**Crystals of space group P6_3/mmc: densities**

Below you find the densities of 8 crystals of space group P6_3/mmc. None of these values were measured. They were calculated with PBE in the unnamed code. The mean atomic mass is not a calculated result. It follows directly from the chemical formula.

```
crystal  mean atomic mass (u)  density (g/cm³)
Hf                        178            13.07
Y                          89             4.53
Na2Hg                      82             4.75
NbAgCl3                    61             4.41
Fe2Co3                     58             8.86
Sc                         45             2.72
P                          31             3.49
CrO2                       28             4.06
```

Now compare the mean atomic mass with the density. Crystals with a higher mean atomic mass mostly have a higher density as well. This is a tendency, not a strict rule. Be careful with this trend. For Y, the mean atomic mass is 89 u and the density is 4.53 g/cm³. For Fe2Co3, the mean atomic mass is 58 u and the density is 8.86 g/cm³. Here the higher mean atomic mass comes with a density that is lower. The volume per atom of Y is 32.6 Å³. For Fe2Co3, it is 10.8 Å³. This difference makes Y the less dense crystal. It does so even though the atoms of Y are heavier. Density is simply mean atomic mass divided by volume per atom. Sc and CrO2 give a further exception. Look first at the mean atomic mass. Sc has 45 u, and CrO2 has 28 u. Now look at the density. Sc has 2.72 g/cm³, and CrO2 has 4.06 g/cm³. So the density of Sc is lower, even though its mean atomic mass is higher. At first this result may look odd. The atoms of Sc are heavier, but Sc is less dense than CrO2. The explanation is the volume per atom: 27.5 Å³ for Sc and 11.5 Å³ for CrO2. Density is mean atomic mass over volume per atom. So the extra room in Sc accounts for its lower density. The density is highest for Hf. Its value is 13.07 g/cm³. The density is lowest for Sc. Its value is 2.72 g/cm³.